The table lists the density, longitudinal speed of sound, volume per atom and elastic constant C12 of 7 crystals that contain germanium, calculated with PBEsol in GPAW 26.7.0.

```
crystal                density (g/cm³)  longitudinal speed of sound (km/s)  volume per atom (Å³)  C12 (GPa)
TiWGe (P-62m)                   10.901                                5.25                  15.5      186.1
Si7GeC8 (F-43m)                  3.576                               11.31                  10.6      136.5
ZrGe (rock salt)                 6.876                                5.21                  19.8       34.9
HfNiGe (half-Heusler)           10.564                                5.14                  16.2      101.7
Mn3Ge (Pm-3n)                    8.757                                6.37                  11.3      177.3
TiTaGe2 (R-3m)                   9.035                                4.81                  17.2       84.2
Ge7C (P3m1)                      5.364                                5.16                  20.1       55.3
```

A larger volume per atom mostly goes with a lower longitudinal speed of sound. Compared with HfNiGe, ZrGe has a larger volume per atom, 19.8 Å³ against 16.2 Å³, and nevertheless a higher longitudinal speed of sound, 5.21 km/s against 5.14 km/s. Among these crystals, the longitudinal speed of sound of Si7GeC8 is highest, at 11.31 km/s. That of TiTaGe2 is lowest, at 4.81 km/s.